Here we collect the density of states near the Fermi level and maximum atomic spin moment of 6 crystals that contain chromium. The values come from calculations with optB88-vdW, run in VASP 6.6.1. The geometries come from an earlier relaxation with PBE. The mean atomic mass is not a calculated result. It follows from the formula.

```
crystal           structure  mean atomic mass (u)  DOS within 0.2 eV of the Fermi level (states/eV per atom)  max. spin moment of an atom (μB)
Ta3Cr3Ga2              Pmm2                 104.8                                                        0.9                             0.000
CrSb              NiAs type                  86.9                                                        0.6                             2.832
Nb3Cr3Ga2              Pmm2                  71.8                                                        0.9                             0.327
CrAs              NiAs type                  63.5                                                        0.6                             2.516
CrPbO3     cubic perovskite                  61.4                                                        0.6                             1.963
Na2CrO2                Immm                  26.0                                                        0.6                             3.083
```

The maximum atomic spin moment tends to fall as the density of states near the Fermi level rises. When the density of states near the Fermi level is higher, the maximum atomic spin moment is mostly smaller. Of all crystals here, Na2CrO2 has the largest maximum atomic spin moment, with 3.083 μB. At the other end is Ta3Cr3Ga2, with 0.000 μB.